In the table below, 14 crystals that contain carbon are listed together with their volume per atom and formation energy, which were calculated with PBEsol using VASP.

| crystal | structure | volume per atom (Å³) | formation energy (eV/atom) |
|---|---|---|---|
| SiCO4 | P1 | 11.933 | −1.892 |
| Hf2Ti3SiCN3 | Imm2 | 12.571 | −1.272 |
| Zr6CO | P312 | 18.037 | −0.978 |
| TaNb3C2N2 | Pm | 10.946 | −0.836 |
| Ti5MoC6 | C2/m | 9.896 | −0.819 |
| Zr2Ta3C5 | I4/mmm | 11.615 | −0.771 |
| ZrHf3Al2C2 | P3m1 | 16.455 | −0.738 |
| HfC | P6_3/mmc | 14.478 | −0.710 |
| Hf3Ta3C4 | P3m1 | 13.914 | −0.591 |
| Hf2GeC | Imm2 | 14.960 | −0.225 |
| HfSi4C5 | R3m | 11.335 | −0.141 |
| K4PdPtC4 | P-3m1 | 23.432 | 0.008 |
| Ag2Pb2TeC | P-6m2 | 23.151 | 0.777 |
| PC2N | P222_1 | 7.511 | 0.807 |

In this set, the volume per atom is largest for K4PdPtC4 and smallest for PC2N, with values of 23.432 Å³ and 7.511 Å³. Within this table, the volume per atom gives no clear indication of the formation energy. For the 3 crystals that contain nitrogen, the mean volume per atom is 10.343 Å³. For the remaining crystals it is 15.382 Å³.